## Computed density, Young's modulus and lattice parameter c, crystals of space group I4/mmm that contain ruthenium

The table gives density, Young's modulus and lattice parameter c for 6 crystals of space group I4/mmm that contain ruthenium, calculated with PBEsol in Quantum ESPRESSO.

| crystal | density (g/cm³) | Young's modulus (GPa) | c (Å) |
|---|---|---|---|
| LaRu2Si2 | 7.6 | 197.23 | 9.8589 |
| YRu2Ge2 | 8.4 | 163.97 | 9.7926 |
| CaRu2P2 | 6.5 | 220.23 | 9.6380 |
| YRu2Si2 | 7.1 | 214.07 | 9.4996 |
| YRu2P2 | 7.7 | 272.64 | 9.4913 |
| Al2Ru | 6.3 | 312.17 | 8.4094 |

Broadly, as the lattice parameter c rises here, the Young's modulus falls. One exception: LaRu2Si2 has a larger lattice parameter c than YRu2Ge2, 9.8589 Å against 9.7926 Å, but a higher Young's modulus, 197.23 GPa against 163.97 GPa. Al2Ru has the highest Young's modulus in the table, at 312.17 GPa, and YRu2Ge2 the lowest, at 163.97 GPa.